The following table gives the calculated mean nearest-neighbour distance, surface energy, work function and density of states near the Fermi level of 9 films with (111) faces. The calculations were carried out with LDA in Quantum ESPRESSO.

```json
[
  {"crystal": "In(111)", "crystal structure": "fcc", "film": "10.7 Å", "mean nearest-neighbour distance (Å)": 3.185, "surface energy (J/m²)": 0.437, "work function (eV)": 4.028, "DOS within 0.2 eV of the Fermi level (states/eV per atom)": 0.393},
  {"crystal": "Ag3Hg(111)", "crystal structure": "Cu3Au type", "film": "4.7 Å", "mean nearest-neighbour distance (Å)": 2.844, "surface energy (J/m²)": 0.935, "work function (eV)": 4.865, "DOS within 0.2 eV of the Fermi level (states/eV per atom)": 0.399},
  {"crystal": "Al(111)", "crystal structure": "fcc", "film": "11.6 Å", "mean nearest-neighbour distance (Å)": 2.817, "surface energy (J/m²)": 0.995, "work function (eV)": 4.277, "DOS within 0.2 eV of the Fermi level (states/eV per atom)": 0.422},
  {"crystal": "Au(111)", "crystal structure": "fcc", "film": "9.3 Å", "mean nearest-neighbour distance (Å)": 2.854, "surface energy (J/m²)": 1.160, "work function (eV)": 5.619, "DOS within 0.2 eV of the Fermi level (states/eV per atom)": 0.301},
  {"crystal": "Al2Ru(111)", "crystal structure": "antifluorite", "film": "13.3 Å", "mean nearest-neighbour distance (Å)": 2.449, "surface energy (J/m²)": 1.522, "work function (eV)": 4.711, "DOS within 0.2 eV of the Fermi level (states/eV per atom)": 0.391},
  {"crystal": "ZnPt3(111)", "crystal structure": "Cu3Au type", "film": "4.5 Å", "mean nearest-neighbour distance (Å)": 2.672, "surface energy (J/m²)": 1.997, "work function (eV)": 5.612, "DOS within 0.2 eV of the Fermi level (states/eV per atom)": 1.017},
  {"crystal": "Ni(111)", "crystal structure": "fcc", "film": "7.9 Å", "mean nearest-neighbour distance (Å)": 2.403, "surface energy (J/m²)": 2.538, "work function (eV)": 5.493, "DOS within 0.2 eV of the Fermi level (states/eV per atom)": 1.733},
  {"crystal": "FeNi3(111)", "crystal structure": "Cu3Au type", "film": "6.0 Å", "mean nearest-neighbour distance (Å)": 2.409, "surface energy (J/m²)": 2.605, "work function (eV)": 5.451, "DOS within 0.2 eV of the Fermi level (states/eV per atom)": 0.990},
  {"crystal": "Nb(111)", "crystal structure": "bcc", "film": "6.6 Å", "mean nearest-neighbour distance (Å)": 2.638, "surface energy (J/m²)": 2.746, "work function (eV)": 3.878, "DOS within 0.2 eV of the Fermi level (states/eV per atom)": 0.971}
]
```

A tendency is seen for the mean nearest-neighbour distance to decrease as the density of states near the Fermi level increases: crystals with a higher density of states near the Fermi level mostly show a smaller mean nearest-neighbour distance. Comparison of Al(111) with Al2Ru(111) shows a departure from this pattern. The density of states near the Fermi level of Al(111) is higher (0.422 states/eV per atom compared with 0.391 states/eV per atom), whereas its mean nearest-neighbour distance is larger (2.817 Å compared with 2.449 Å). Among the crystals listed, Ni(111) has the highest density of states near the Fermi level, at 1.733 states/eV per atom, whereas the lowest density of states near the Fermi level, 0.301 states/eV per atom, belongs to Au(111). For In(111) and Al2Ru(111) the density of states near the Fermi level is practically the same, 0.393 states/eV per atom against 0.391 states/eV per atom. The mean nearest-neighbour distance, however, is 3.185 Å in the one case and 2.449 Å in the other.